# Crystals that contain copper: minimum optical phonon frequency, elastic constant C11 and elastic constant C12

Here you will find 7 crystals that contain copper, each with its minimum optical phonon frequency, elastic constant C11 and elastic constant C12. None of these values are measured. They come from PET-OMat-S calculations run in UPET.

| crystal | min. optical phonon at Γ (cm⁻¹) | C11 (GPa) | C12 (GPa) |
|---|---|---|---|
| Co3Ni2Cu2 (I4mm) | 88.18 | 313.5 | 69 |
| NbAlNiCu (P4mm) | 149.06 | 216.0 | 125 |
| NdFeCuSi3 (P-6m2) | 123.49 | 190.6 | 89 |
| RbTiCuN2 (P-4m2) | 62.74 | 169.0 | 76 |
| InCuPtPb (F-43m) | 47.84 | 91.3 | 83 |
| TiCdCu2Te4 (I-42m) | 41.83 | 56.9 | 41 |
| CuBiTe2 (P3m1) | 12.87 | 40.9 | 24 |

The minimum optical phonon frequency ranges from 12.87 cm⁻¹ for CuBiTe2 to 149.06 cm⁻¹ for NbAlNiCu. Across the table, a higher minimum optical phonon frequency tends to go with a higher elastic constant C11. NbAlNiCu and Co3Ni2Cu2 go against this tendency. NbAlNiCu has the higher minimum optical phonon frequency of the two (149.06 cm⁻¹ against 88.18 cm⁻¹), yet its elastic constant C11 (216.0 GPa) is lower than that of Co3Ni2Cu2 (313.5 GPa). Calculations of this kind do not tell us whether all of these crystals can actually be made. Some of them exist only on paper.